Films with (0001) faces: surface energy, electron affinity, mean nearest-neighbour distance and minimum direct gap

The surface energy, electron affinity, mean nearest-neighbour distance and minimum direct gap of 9 films with (0001) faces are given in the table. All of them were obtained from calculations with LDA in GPAW 26.7.0.

```
crystal       crystal structure    film  surface energy (J/m²)  electron affinity (eV)  mean nearest-neighbour distance (Å)  minimum direct gap (eV)
GeO2(0001)               P3_121   5.6 Å                  2.021                     6.3                                1.712                     2.01
Ga2O3(0001)                R-3c   4.5 Å                  1.630                     4.2                                1.845                     2.31
LuOF(0001)                 R-3m  18.6 Å                  1.301                     2.2                                2.226                     4.87
KMo3S3(0001)             P6_3/m   8.8 Å                  1.274                     4.5                                2.504                     0.17
GeS2(0001)               P3_221   9.2 Å                  0.672                     5.4                                2.167                     1.50
Na3Bi(0001)            P6_3/mmc   4.8 Å                  0.312                     2.7                                3.032                     0.23
Bi(0001)                   R-3m   3.8 Å                  0.312                     4.5                                3.047                     0.47
Te(0001)                 P3_121   6.0 Å                  0.293                     5.0                                3.000                     0.97
In2S3(0001)                R-3c  11.6 Å                  0.288                     6.2                                2.535                     0.77
```

Bi(0001) has the largest mean nearest-neighbour distance in the table, at 3.047 Å. The smallest mean nearest-neighbour distance belongs to GeO2(0001), at 1.712 Å. As a rough guide, the crystals whose mean nearest-neighbour distance is larger are mostly the ones whose surface energy is lower. An example that does not fit is Bi(0001), whose mean nearest-neighbour distance of 3.047 Å is larger than the 2.535 Å of In2S3(0001), while its surface energy, at 0.312 J/m², is higher than the 0.288 J/m² of In2S3(0001). KMo3S3(0001) and In2S3(0001) have nearly the same mean nearest-neighbour distance (2.504 Å and 2.535 Å), but their surface energy differs clearly: 1.274 J/m² against 0.288 J/m².